For 7 crystals with the rutile structure, we calculated the lattice parameter c and band gap with WC in GPAW 26.7.0, and the results are collected below.

| crystal | c (Å) | band gap (eV) |
|---|---|---|
| SiSe2 | 3.60 | 0.00 |
| FeF2 | 3.31 | 0.30 |
| SnO2 | 3.21 | 0.99 |
| NiF2 | 3.04 | 1.20 |
| CdCl2 | 3.89 | 2.46 |
| CaI2 | 4.61 | 3.23 |
| MgH2 | 3.01 | 3.53 |

MgH2 has the largest band gap in the table, at 3.53 eV, while SiSe2 has the smallest band gap, at 0.00 eV. There is no clear trend linking the lattice parameter c to the band gap in this set. The lattice parameter c of NiF2 and of MgH2 is nearly identical, at 3.04 Å and 3.01 Å, yet the band gap is 1.20 eV for NiF2 and 3.53 eV for MgH2.

As is usual with WC, the calculated band gaps are likely to be smaller than the measured values.